We report the bulk modulus, volume per atom and Poisson's ratio of 18 crystals of two elements. All values were computed with MACE-MPA-0 in MACE 0.3.16.

| crystal | bulk modulus (GPa) | volume per atom (Å³) | Poisson's ratio |
|---|---|---|---|
| HgO (wurtzite) | 81.78 | 18.66 | 0.458 |
| In3Sn (I4/mmm) | 33.49 | 27.31 | 0.442 |
| ZrNb (Cmmm) | 112.07 | 20.50 | 0.410 |
| PdSi (P2_13) | 115.84 | 14.15 | 0.406 |
| CuMo (P4/mmm) | 232.01 | 13.90 | 0.387 |
| TaMo (CsCl type) | 271.13 | 16.88 | 0.370 |
| Al3Cu (Cmmm) | 93.92 | 15.01 | 0.361 |
| InPt3 (Cu3Au type) | 188.85 | 16.68 | 0.358 |
| Ni3Tc (Cu3Au type) | 197.24 | 11.96 | 0.341 |
| SiSn (zinc blende) | 69.74 | 27.29 | 0.333 |
| BaSr3 (Fm-3m) | 11.09 | 56.24 | 0.326 |
| TiNi2 (cubic Laves) | 177.88 | 12.67 | 0.304 |
| FeNi2 (Cmcm) | 192.52 | 11.30 | 0.300 |
| NiIr (Fd-3m) | 290.50 | 13.01 | 0.298 |
| LaZn (CsCl type) | 43.76 | 26.65 | 0.285 |
| TaP4 (P4/mmm) | 122.61 | 16.76 | 0.265 |
| Si5C (C2/m) | 76.11 | 16.88 | 0.250 |
| FeSi (P2_13) | 185.61 | 10.74 | 0.221 |

The bulk modulus reaches its maximum of 290.50 GPa for NiIr. Its minimum, 11.09 GPa, belongs to BaSr3. A higher bulk modulus usually goes with a smaller volume per atom in this set.

TaMo and TiNi2 run against this trend. TaMo has the higher bulk modulus (271.13 GPa against 177.88 GPa). Yet its volume per atom is larger (16.88 Å³ against 12.67 Å³). CuMo and FeSi form one more exception. The higher bulk modulus belongs to CuMo (232.01 GPa, compared with 185.61 GPa for FeSi). The volume per atom of CuMo, at 13.90 Å³, is larger than the 10.74 Å³ found for FeSi. We separate the 4 crystals that contain nickel from the rest. Their mean bulk modulus is 214.53 GPa, against 117.00 GPa for the others.